Crystals of space group P4mm that contain platinum and their lattice parameter a and maximum atomic spin moment

Listed here are 8 crystals of space group P4mm that contain platinum with their lattice parameter a and maximum atomic spin moment. All values were calculated with PBE in SIESTA.

| crystal | a (Å) | max. spin moment of an atom (μB) |
|---|---|---|
| Fe3NiPt | 2.7067 | 3.032 |
| Fe3PdPt | 2.7526 | 3.126 |
| CrFeNiPt | 2.6220 | 2.836 |
| TaFeNiPt | 2.7799 | 2.930 |
| MnFeNi3Pt3 | 3.7982 | 3.636 |
| FeNiPtMo | 2.6860 | 2.869 |
| FeNiPtW | 2.7034 | 2.886 |
| Fe3CoPt | 2.8199 | 3.157 |

There is a tendency for the lattice parameter a to be larger where the maximum atomic spin moment is larger. For Fe3NiPt and TaFeNiPt, the tendency is reversed. Although Fe3NiPt has the larger maximum atomic spin moment (3.032 μB against 2.930 μB), its lattice parameter a of 2.7067 Å is smaller than that of TaFeNiPt, 2.7799 Å.